### The density and mean nearest-neighbour distance of crystals of space group Fmm2

Calculations with PBE in VASP 6.6.1 provide the density and mean nearest-neighbour distance of the 15 crystals of space group Fmm2 gathered in the table below. The mean atomic mass in the table is not a result of the calculations but follows directly from the chemical formula.

| crystal | density (g/cm³) | mean nearest-neighbour distance (Å) | mean atomic mass (u) |
|---|---|---|---|
| Nb2W4Mo | 14.6 | 2.7468 | 145.30 |
| Fe2PdPtB2 | 11.0 | 2.2769 | 72.47 |
| TaTl3Se2S2 | 6.7 | 2.6494 | 127.02 |
| Ga2B2Sb3P | 5.4 | 2.2494 | 69.67 |
| In2CdTe2Se2 | 5.3 | 2.7243 | 107.88 |
| Co2Ni2Si7Ge | 5.2 | 2.3235 | 42.04 |
| Cs2Au2I3Br3 | 5.2 | 2.8779 | 128.02 |
| TiTaAl9Mo | 5.0 | 2.6942 | 47.30 |
| Cs2SnI3Br3 | 4.2 | 3.0668 | 111.66 |
| Rb2SnI3Br3 | 4.0 | 3.0404 | 101.12 |
| Cu2GeP2Cl2 | 3.7 | 2.3193 | 47.51 |
| K2SnI3Br3 | 3.7 | 3.0075 | 90.81 |
| Al3SbAs2P2 | 3.5 | 2.4366 | 51.81 |
| KNaPdF4 | 3.5 | 2.1944 | 34.93 |
| CaGaSi3 | 3.3 | 2.6379 | 38.81 |

Among these crystals the mean nearest-neighbour distance is largest for Cs2SnI3Br3, at 3.0668 Å, and smallest for KNaPdF4, at 2.1944 Å. A tendency can be seen between the two properties, in that a higher mean atomic mass usually comes with a larger mean nearest-neighbour distance.

The tendency does not hold everywhere. Compared with CaGaSi3, Ga2B2Sb3P has the higher mean atomic mass (69.67 u against 38.81 u) but a mean nearest-neighbour distance that is smaller, 2.2494 Å against 2.6379 Å. The mean nearest-neighbour distance increases throughout the series K2SnI3Br3 3.0075 Å, Rb2SnI3Br3 3.0404 Å, Cs2SnI3Br3 3.0668 Å, in which one element descends its group of the periodic table.